This table covers 9 point defects in crystals that contain oxygen. For each, it gives the maximum atomic spin moment and maximum gap near the Fermi level, calculated with MGGAC in VASP. The structures come from an earlier relaxation with r2SCAN.

```
crystal    crystal structure                        defect  max. spin moment of an atom (μB)  max. gap near the Fermi level (eV)
AlAgO2                Pna2_1    Zn-doped, cell of 32 atoms                             0.125                                 1.1
TaGa2SbO8               Cmmm  Ga vacancy, cell of 23 atoms                             0.732                                 1.3
Ta2O5                   Cmmm                      8.33% Mo                             0.873                                 1.3
CaV2O6                  C2/m    Sn-doped, cell of 27 atoms                             0.757                                 1.6
PbTiO3                  P4mm    Te-doped, cell of 40 atoms                             0.267                                 2.1
SrTiO3      cubic perovskite    Mn-doped, cell of 40 atoms                             2.745                                 2.1
LiTaO3                   R3c    Pb-doped, cell of 40 atoms                             0.136                                 3.5
MgO                rock salt    Ga-doped, cell of 32 atoms                             0.406                                 4.2
Ba3Nb2O8                R-3m    Sn-doped, cell of 26 atoms                             0.260                                 4.5
```

Here, knowing the maximum gap near the Fermi level says little about the maximum atomic spin moment. For maximum atomic spin moment, Mn-doped SrTiO3 stands at the top with 2.745 μB. Zn-doped AlAgO2 stands at the bottom with 0.125 μB.